For 9 point defects in crystals that contain mercury, the change in volume per atom, distance to the site's neighbours, substitution energy and maximum gap near the Fermi level were calculated with r2SCAN+rVV10 in the unnamed code. The values are collected in the following table.

```
crystal      crystal structure                      defect  change in volume (%)  mean distance to neighbours (Å)  substitution energy (eV)  max. gap near the Fermi level (eV)
ZnHgS2                    P3m1  As-doped, cell of 36 atoms                  0.51                           2.4844                      1.84                               0.290
Ag2HgGeTe3S                 Cm  Se-doped, cell of 32 atoms                  0.80                           2.5143                      0.19                               0.294
HgTe               zinc blende  Ge-doped, cell of 32 atoms                  0.56                           2.8655                      1.09                               0.302
GaCuHg2S4                  I-4  Al-doped, cell of 32 atoms                 -0.63                           2.3053                     -1.20                               0.322
HgSe                    P3_221  Sn-doped, cell of 24 atoms                 -0.54                           2.8690                      0.04                               0.401
HgS                zinc blende  Pb-doped, cell of 32 atoms                  1.84                           2.7992                     -0.23                               0.450
HgO                     P3_221  Se-doped, cell of 24 atoms                  4.56                           1.7793                      1.14                               0.778
AlAgHg2S4                I-42m  Sb-doped, cell of 32 atoms                  2.12                           2.6660                      1.91                               0.975
HgCN2                   P2_1/c  As-doped, cell of 32 atoms                  1.86                           1.7577                      2.80                               1.268
```

A crystal with a larger maximum gap near the Fermi level usually also has a larger change in volume per atom, with some exceptions. Sn-doped HgSe and Se-doped Ag2HgGeTe3S run against this tendency. Sn-doped HgSe has the larger maximum gap near the Fermi level of the two (0.401 eV and 0.294 eV), while its change in volume per atom is smaller (-0.54 % and 0.80 %). Among these crystals, As-doped HgCN2 has the largest maximum gap near the Fermi level, at 1.268 eV, and As-doped ZnHgS2 the smallest, at 0.290 eV. Only neutral defects are considered, and their energies assume atoms exchanged with the pure elements.